**Computed density and mean nearest-neighbour distance for crystals of space group Cmcm that contain molybdenum**

For 14 crystals of space group Cmcm that contain molybdenum, the table gives the density and mean nearest-neighbour distance as obtained from r2SCAN calculations carried out with the unnamed plane-wave code. The mean atomic mass in the table is not a result of the calculations but follows directly from the chemical formula.

```
crystal      density (g/cm³)  mean atomic mass (u)  mean nearest-neighbour distance (Å)
V3Mo                    7.49                  62.2                               2.5603
MoSi2                   6.21                  50.7                               2.5784
W3Mo                   16.97                 161.9                               2.7377
Ti2Co2MoSi3             6.22                  49.2                               2.3318
Na2MoO4                 3.29                  29.4                               1.9176
MoO3                    4.18                  36.0                               1.7646
MoB                     8.61                  53.4                               2.0812
NiMo3B3                 8.78                  54.1                               2.0858
CoMo3B3                 8.84                  54.2                               2.0923
Nb3Mo                   8.99                  93.7                               2.7791
TiCo2Mo2Si3             7.07                  55.2                               2.3291
NiMoO4                  4.84                  36.4                               1.8073
Co2Mo3Si3               7.90                  61.2                               2.3159
Ta3Mo                  15.28                 159.7                               2.7998
```

The density ranges from 3.29 g/cm³ for Na2MoO4 to 16.97 g/cm³ for W3Mo. The mean atomic mass and the density go roughly hand in hand: a higher mean atomic mass usually comes with a higher density.

The trend does not hold for V3Mo and NiMo3B3. With 62.2 u, V3Mo has the higher mean atomic mass (against 54.1 u for NiMo3B3), but its density is lower: 7.49 g/cm³ against 8.78 g/cm³. For V3Mo the mean atomic mass is the larger, yet its density is the lower. This follows from the room its atoms occupy, with a volume per atom of 13.80 Å³ compared with 10.24 Å³ for NiMo3B3. Dividing mass by volume, the larger volume outweighs the larger mass.